# Fermi velocities in a set of crystals of two elements

Here we look at 10 crystals of two elements. Their Fermi velocities were calculated with PBEsol+D3(BJ) in Quantum ESPRESSO and are given in the table. The crystal structures had been relaxed with r2SCAN before these calculations. The column with the mean atomic mass needs no calculation, since the formula fixes it.

```
crystal  structure  mean Fermi velocity (×10⁵ m/s)  mean atomic mass (u)
Al2Cu       I4/mmm                            11.3                  39.2
AuSn        P4/mmm                            11.8                 157.8
InAg        P4/mmm                            12.4                 111.3
GaSb         I-4m2                            11.9                  95.7
Ca2N          R-3m                             4.7                  31.4
LaI      NiAs type                             3.6                 132.9
Sr2N          R-3m                             4.7                  63.1
CuSn     NiAs type                            11.2                  91.1
LaTe     NiAs type                             3.7                 133.3
Ba2N          R-3m                             2.8                  96.2
```

- For these crystals, the mean atomic mass and the Fermi velocity seem to vary independently of each other.
- Taking only the 3 crystals that contain nitrogen, we get a mean Fermi velocity of 4.1 ×10⁵ m/s. The other crystals give 9.4 ×10⁵ m/s.
- InAg has the highest Fermi velocity here, 12.4 ×10⁵ m/s, while Ba2N has the lowest Fermi velocity, 2.8 ×10⁵ m/s.